# Calculated effective hole mass, band gap, effective electron mass and formation energy of crystals that contain oxygen

The table below lists the effective hole mass, band gap, effective electron mass and formation energy of 11 crystals that contain oxygen, all calculated with LDA in GPAW 26.7.0.

\begin{tabular}{lrrrr}
\hline
crystal & hole mass (mₑ) & band gap (eV) & electron mass (mₑ) & formation energy (eV/atom) \\
\hline
SiO2 (rutile) & 1.225 & 5.57 & 0.46 & -3.0620 \\
MgSi2GeO6 (R3) & 1.173 & 2.84 & 1.16 & -2.6155 \\
SiGeO4 (Cmmm) & 1.245 & 3.21 & 0.36 & -2.5305 \\
TiSnPb2O6 (Fm-3m) & 0.498 & 2.61 & 0.27 & -2.1483 \\
LuNbSi2O8 (I-4m2) & 3.350 & 2.95 & 1.98 & -3.2536 \\
TiGeO4 (Cmmm) & 1.625 & 1.22 & 0.56 & -2.7076 \\
Mg4ZnCdO6 (P-3m1) & 1.256 & 2.41 & 0.40 & -2.4847 \\
ScZnAlO4 (Imma) & 0.933 & 3.60 & 0.39 & -3.0783 \\
Sr3HfTi2O9 (P-3m1) & 1.154 & 2.26 & 0.57 & -3.5780 \\
Mg4ZnHgO6 (P-3m1) & 1.237 & 1.29 & 0.45 & -2.3350 \\
Mg4CdO5 (Immm) & 1.668 & 2.41 & 0.34 & -2.6377 \\
\hline
\end{tabular}

Knowing the effective hole mass of a crystal in this table does not allow a reliable guess at its band gap. A similar effective hole mass does not guarantee a similar band gap. For SiO2 the two values are 1.225 mₑ and 5.57 eV, and for Mg4ZnHgO6 they are 1.237 mₑ and 1.29 eV.

The mean band gap is 3.64 eV among the 4 crystals that contain silicon and 2.26 eV among those that do not. Of all the entries, TiGeO4 shows the smallest band gap and SiO2 the largest, with values of 1.22 eV and 5.57 eV respectively.